The table lists 8 point defects in crystals that contain zirconium with their change in volume per atom and distance to the site's neighbours, calculated with PET-OMat-S+D3(BJ) in UPET.

```
crystal     crystal structure                                                               defect  change in volume (%)  mean distance to neighbours (Å)
ZrHfSi2O8                 I-4                                            B-doped, cell of 24 atoms                −2.148                             1.52
ZrHfSe4                 P-3m1                                           Nb-doped, cell of 24 atoms                −2.076                             2.63
ZrO2                   P2_1/c                                            V-doped, cell of 24 atoms                −0.829                             2.13
ZrHfS4                  P-3m1  P-doped, +1.5% biaxial strain in the (0001) plane, cell of 24 atoms                −0.304                             2.57
Zr3HfO8                  Pmm2                                           Sc-doped, cell of 24 atoms                −0.220                             2.10
ZrTi3O8                  C222                                            V-doped, cell of 36 atoms                 0.053                             1.98
ZrHf3Se2S6                 Cm                                           As-doped, cell of 24 atoms                 0.396                             2.68
ZrTiSn2O6                 R3m                                           In-doped, cell of 40 atoms                 0.689                             2.09
```

The change in volume per atom ranges from −2.148 % for B-doped ZrHfSi2O8 to 0.689 % for In-doped ZrTiSn2O6. The distance to the site's neighbours and the change in volume per atom vary here without a clear connection. V-doped ZrO2 and In-doped ZrTiSn2O6 have nearly the same distance to the site's neighbours, 2.13 Å and 2.09 Å, but clearly different changes in volume per atom, −0.829 % and 0.689 %.